## Transverse speed of sound and volume per atom of crystals of space group P4/mmm

The transverse speed of sound and volume per atom in this table come from PBEsol calculations in VASP and cover 16 crystals of space group P4/mmm. Mean atomic masses are not from the calculations but from the formulas.

| crystal | mean atomic mass (u) | transverse speed of sound (km/s) | volume per atom (Å³) |
|---|---|---|---|
| TaNbSi2 | 83 | 2.8 | 16.6 |
| SrNiO2 | 45 | 3.5 | 12.6 |
| NaTi2BiO6 | 42 | 3.8 | 11.5 |
| CdPtS2 | 93 | 2.1 | 17.3 |
| Sr2SeS | 72 | 2.7 | 28.3 |
| NaAgF2 | 42 | 1.7 | 13.9 |
| Ti2NiRh | 64 | 2.5 | 13.7 |
| BaPbSe2 | 126 | 1.9 | 31.9 |
| HfVCN | 64 | 4.3 | 10.4 |
| NiAgIr2 | 138 | 2.4 | 13.8 |
| SnPbTe2 | 145 | 2.0 | 32.3 |
| CoSiGe | 53 | 3.0 | 13.5 |
| SrCaF4 | 34 | 3.1 | 14.6 |
| NbAlIr2 | 126 | 3.1 | 14.5 |
| Pt2SeS | 125 | 1.7 | 16.6 |
| Pb2SeS | 131 | 2.0 | 27.1 |

Sorting by volume per atom puts the crystals roughly, but not exactly, in order of falling transverse speed of sound. Sr2SeS does not fit the trend. Compared with NaAgF2, its volume per atom is larger (28.3 Å³ against 13.9 Å³), while its transverse speed of sound is higher (2.7 km/s against 1.7 km/s).

A further case is SrCaF4 compared with Ti2NiRh. Its volume per atom is larger (14.6 Å³ versus 13.7 Å³), and still the transverse speed of sound comes out higher for SrCaF4, at 3.1 km/s against 2.5 km/s for Ti2NiRh. The 3 crystals that contain lead have a mean transverse speed of sound of 2.0 km/s. The others average 2.8 km/s.